### Computed values for crystals of space group P3m1: formation energies

For 8 crystals of space group P3m1 I ran r2SCAN+rVV10 calculations in VASP 6.6.1. The table shows the resulting formation energies. The mean atomic mass isn't a calculated result. It follows directly from the formula.

| crystal | formation energy (eV/atom) | mean atomic mass (u) |
|---|---|---|
| AlBPN | -0.4022 | 20.69 |
| GaB5AsN5 | -0.3529 | 22.39 |
| TiMoSe2S2 | -1.0814 | 60.98 |
| Ge2Sn3Pb3C4 | 0.9346 | 97.59 |
| V4Te7Se | -0.4538 | 97.99 |
| TaMo2Te4Se2 | -0.4973 | 115.69 |
| NbW3Te4Se4 | -0.4093 | 122.56 |
| Ta2Re2Te7Se | -0.1444 | 142.21 |

In this set, the formation energy and the mean atomic mass don't seem to be connected in any obvious way. AlBPN and NbW3Te4Se4 have nearly the same formation energy (-0.4022 eV/atom and -0.4093 eV/atom), but their mean atomic mass differs clearly: 20.69 u against 122.56 u.